**Distance to the site's neighbours, substitution energy and change in volume per atom of point defects in crystals that contain copper**

I calculated the distance to the site's neighbours, substitution energy and change in volume per atom of 9 point defects in crystals that contain copper with SevenNet-0, using SevenNet, and collect the results in the table below.

```
crystal     crystal structure                      defect  mean distance to neighbours (Å)  substitution energy (eV)  change in volume (%)
MgBe8CdCu2              P-4m2  Ni-doped, cell of 48 atoms                           2.6040                    −0.576                  −0.4
GaCuO2               P6_3/mmc  Ti-doped, cell of 32 atoms                           2.0116                    −2.912                   0.8
Al6CuAg                P4/mmm  Zn-doped, cell of 32 atoms                           2.8387                     0.141                   1.0
CuS                  P4_2/mmc  Ag-doped, cell of 32 atoms                           2.4939                     0.316                   1.6
Cu3Ge                P6_3/mmc  Ni-doped, cell of 24 atoms                           2.5973                    −0.394                  −0.7
CuBiTeO                P4/nmm   F-doped, cell of 32 atoms                           2.5325                    −0.127                   0.8
In4CuAg                  I422  Mg-doped, cell of 24 atoms                           2.9377                    −0.009                   0.8
InCu3O2                  R-3m  Cl-doped, cell of 24 atoms                           2.4889                     1.517                   6.6
FeCu2GeS4               I-42m  Nb-doped, cell of 32 atoms                           2.3481                    −0.804                   0.6
```

On the whole, the substitution energy rises with the change in volume per atom: where the change in volume per atom is larger, the substitution energy is mostly higher too. I find a departure from this tendency in Ti-doped GaCuO2 and Ni-doped Cu3Ge. The change in volume per atom is 0.8 % for Ti-doped GaCuO2 and −0.7 % for Ni-doped Cu3Ge, so it is larger for Ti-doped GaCuO2, yet the substitution energy of Ti-doped GaCuO2, −2.912 eV, is lower than the −0.394 eV of Ni-doped Cu3Ge. Of the crystals in the table, Cl-doped InCu3O2 has the highest substitution energy, 1.517 eV, and Ti-doped GaCuO2 has the lowest, −2.912 eV. Defect energies are for neutral defects, with atoms taken from or returned to the pure elements.